# Table of density of states near the Fermi level, surface energy and maximum atomic spin moment for films that contain cobalt

For 14 films that contain cobalt, the table gives the density of states near the Fermi level, surface energy and maximum atomic spin moment as calculated with PBEsol in the unnamed code.

\begin{tabular}{lrrrrr}
\hline
crystal & crystal structure & film & DOS within 0.2 eV of the Fermi level (states/eV per atom) & surface energy (J/m²) & max. spin moment of an atom (μB) \\
\hline
FeCo4Ni4(001) & I4/mmm & 5.2 Å & 1.5 & 2.876 & 3.0 \\
CoPt(11-20) & WC type & 5.4 Å & 1.4 & 2.443 & 2.0 \\
CoPd(11-20) & WC type & 5.3 Å & 1.4 & 2.126 & 2.0 \\
Co2NiPd(11-20) & R-3m & 6.4 Å & 1.3 & 2.294 & 1.9 \\
FeCo8(100) & I4/mmm & 7.4 Å & 1.2 & 2.953 & 2.5 \\
CoCu2Ru(11-20) & P3m1 & 3.9 Å & 1.1 & 2.494 & 1.7 \\
AlCo2Cu(001) & C2/c & 8.3 Å & 1.0 & 1.789 & 1.4 \\
CoCu2(110) & C2/m & 4.7 Å & 1.0 & 2.288 & 1.9 \\
Ti2Al3Co3(11-20) & R3m & 6.9 Å & 1.0 & 1.530 & 1.8 \\
CoCu3(001) & C2/c & 5.3 Å & 0.9 & 2.144 & 1.7 \\
FeCoB(110) & Fmmm & 3.6 Å & 0.8 & 2.978 & 2.3 \\
Al2Co3Cu3(10-10) & R-3m & 4.7 Å & 0.8 & 1.926 & 1.4 \\
CoCu4(100) & C2/m & 14.6 Å & 0.8 & 2.093 & 1.6 \\
Co2Pd4Si3(010) & Amm2 & 20.6 Å & 0.6 & 2.243 & 0.8 \\
\hline
\end{tabular}

In most cases, a crystal whose maximum atomic spin moment is larger also has a higher density of states near the Fermi level. An exception: FeCoB(110), with a larger maximum atomic spin moment than CoCu2Ru(11-20) (2.3 μB against 1.7 μB), has a density of states near the Fermi level of 0.8 states/eV per atom, which is lower than the 1.1 states/eV per atom of CoCu2Ru(11-20). The 3 crystals that contain iron have a mean maximum atomic spin moment of 2.6 μB. The others have a mean of 1.7 μB.